# Calculated volume per atom, band gap and Poisson's ratio of crystals of two elements

Calculated values (PBEsol+D3(BJ), Quantum ESPRESSO) of the volume per atom, band gap and Poisson's ratio are tabulated for 6 crystals of two elements. Measured band gaps are usually larger than those calculated with PBEsol+D3(BJ).

| crystal | structure | volume per atom (Å³) | band gap (eV) | Poisson's ratio |
|---|---|---|---|---|
| BN | zinc blende | 5.8 | 4.304 | 0.123 |
| AlN | zinc blende | 10.3 | 3.185 | 0.259 |
| GaN | zinc blende | 11.2 | 1.822 | 0.272 |
| InN | zinc blende | 15.1 | 0.000 | 0.341 |
| AgBr | rock salt | 21.9 | 0.497 | 0.411 |
| AgI | rock salt | 25.5 | 0.229 | 0.366 |

The highest Poisson's ratio in the table is found for AgBr (0.411), the lowest for BN (0.123). As a rule, the Poisson's ratio rises with the volume per atom in this table.

AgI and AgBr run against this. AgI has the larger volume per atom (25.5 Å³ against 21.9 Å³), but its Poisson's ratio, 0.366, is lower than the 0.411 of AgBr. The Poisson's ratio rises step by step along BN 0.123, AlN 0.259, GaN 0.272, InN 0.341, where only one element changes, down its group.